### Films that contain arsenic: computed mean nearest-neighbour distance and surface energy

The table below gives the mean nearest-neighbour distance and surface energy of 9 films that contain arsenic, all calculated with PET-OMat-S in UPET.

| crystal | crystal structure | film | mean nearest-neighbour distance (Å) | surface energy (J/m²) |
|---|---|---|---|---|
| FeAs2(010) | Pnnm | 12.0 Å | 2.3481 | 1.133 |
| Al4AsP3(010) | Cm | 5.9 Å | 2.3651 | 0.874 |
| AlGa2As2P(010) | Imm2 | 12.0 Å | 2.4120 | 0.561 |
| FeMoAs2(100) | Pmn2_1 | 8.4 Å | 2.4171 | 1.355 |
| Ni2BiAs(11-20) | P-6m2 | 5.7 Å | 2.4651 | 0.785 |
| GaInAs2(11-20) | P3m1 | 8.4 Å | 2.5202 | 0.387 |
| BaNi2As2(100) | I4/mmm | 12.2 Å | 2.5317 | 0.572 |
| In3AsP2(11-20) | P3m1 | 8.4 Å | 2.5751 | 0.512 |
| In2AsP(11-20) | R3m | 6.4 Å | 2.5909 | 0.529 |

The mean nearest-neighbour distance ranges from 2.3481 Å for FeAs2(010) to 2.5909 Å for In2AsP(11-20). In most cases, the crystal with the higher surface energy has the smaller mean nearest-neighbour distance. An exception is FeMoAs2(100): its surface energy is higher than that of Al4AsP3(010) (1.355 J/m² against 0.874 J/m²), yet its mean nearest-neighbour distance is larger (2.4171 Å against 2.3651 Å).